# Minimum direct gaps for a set of crystals of space group P6_3/m

The table lists the minimum direct gaps of 7 crystals of space group P6_3/m, calculated with rSCAN in VASP 6.6.1. Structural relaxation was performed with PBEsol before the property calculations. Mean atomic mass is determined by the formula and was not computed.

```
crystal  mean atomic mass (u)  minimum direct gap (eV)
Ge3N4                    39.1                      2.7
ScCl3                    37.8                      3.6
Sn3N4                    58.9                      0.5
Si3N4                    20.0                      5.2
LuCl3                    70.3                      4.4
LaCl3                    61.3                      4.6
YCl3                     48.8                      4.6
```

No correlation between mean atomic mass and minimum direct gap can be identified from these values. The minimum direct gap of Si3N4, 5.2 eV, is the maximum of the set. The minimum, 0.5 eV, belongs to Sn3N4. Crystals that contain chlorine (4 in total) show a mean minimum direct gap of 4.3 eV, compared with 2.8 eV for the others.